Listed in this table are 12 crystals that contain zirconium, together with their mean nearest-neighbour distance and band gap. All values were calculated with PBEsol using ABINIT.

| crystal | structure | mean nearest-neighbour distance (Å) | band gap (eV) |
|---|---|---|---|
| ZrHfSi2O8 | I-4 | 1.734 | 4.4 |
| ZrSiO4 | P2_12_12 | 1.812 | 3.1 |
| ZrHfGe2O8 | I-4 | 1.837 | 4.1 |
| Zr3SiO8 | R-3m | 1.895 | 2.6 |
| ZrTiO4 | Cmmm | 1.983 | 2.1 |
| ZrO2 | I4_1/amd | 2.064 | 3.9 |
| ZrMoN2 | P-6m2 | 2.178 | 0.0 |
| ZrNF | P4/nmm | 2.225 | 2.1 |
| PbZrO3 | cubic perovskite | 2.242 | 2.3 |
| BaNaZrBiO6 | F-43m | 2.244 | 1.3 |
| ZrTaAlC | P6_3mc | 2.371 | 0.0 |
| La3ZrO | Pm-3m | 2.707 | 0.0 |

A mean band gap of 2.6 eV is found for the 9 crystals that contain oxygen, and one of 0.7 eV for all other crystals in the table. Crystals with a larger mean nearest-neighbour distance tend, on the whole, to have a smaller band gap. Compare ZrO2 and Zr3SiO8: the mean nearest-neighbour distance is larger for ZrO2 (2.064 Å against 1.895 Å), whereas the band gap of ZrO2 is larger (3.9 eV against 2.6 eV). This does not follow the tendency.